**Formation energy, maximum zone-centre phonon frequency without LO shift, effective electron mass and effective hole mass for crystals that contain yttrium**

Given below: formation energy, maximum zone-centre phonon frequency without LO shift, effective electron mass and effective hole mass of 7 crystals that contain yttrium. All values were calculated with PBEsol, using the unnamed code.

| crystal | formation energy (eV/atom) | max. phonon at Γ, no LO shift (cm⁻¹) | electron mass (mₑ) | hole mass (mₑ) |
|---|---|---|---|---|
| YAl2InN4 (P-42m) | -0.98 | 656 | 0.222 | 1.34 |
| Y2TlCuS4 (Cmcm) | -1.51 | 337 | 0.582 | 0.66 |
| YInO3 (R3c) | -2.60 | 578 | 0.378 | 2.04 |
| LaYV2O8 (I-4) | -3.06 | 833 | 1.989 | 2.16 |
| YScAl2O6 (I-42m) | -3.28 | 816 | 1.037 | 1.06 |
| LaYAl2O6 (I-42m) | -3.38 | 757 | 0.636 | 1.07 |
| LuYSc2O6 (Imm2) | -3.54 | 694 | 0.580 | 1.07 |

Crystals with a higher maximum zone-centre phonon frequency without LO shift mostly have a larger effective electron mass as well. Counterexample: YAl2InN4 and Y2TlCuS4. Maximum zone-centre phonon frequency without LO shift: 656 cm⁻¹ and 337 cm⁻¹. Effective electron mass: 0.222 mₑ and 0.582 mₑ. So YAl2InN4 has the higher maximum zone-centre phonon frequency without LO shift and yet the smaller effective electron mass. LaYV2O8 has the highest maximum zone-centre phonon frequency without LO shift in the table, 833 cm⁻¹, and Y2TlCuS4 the lowest, 337 cm⁻¹.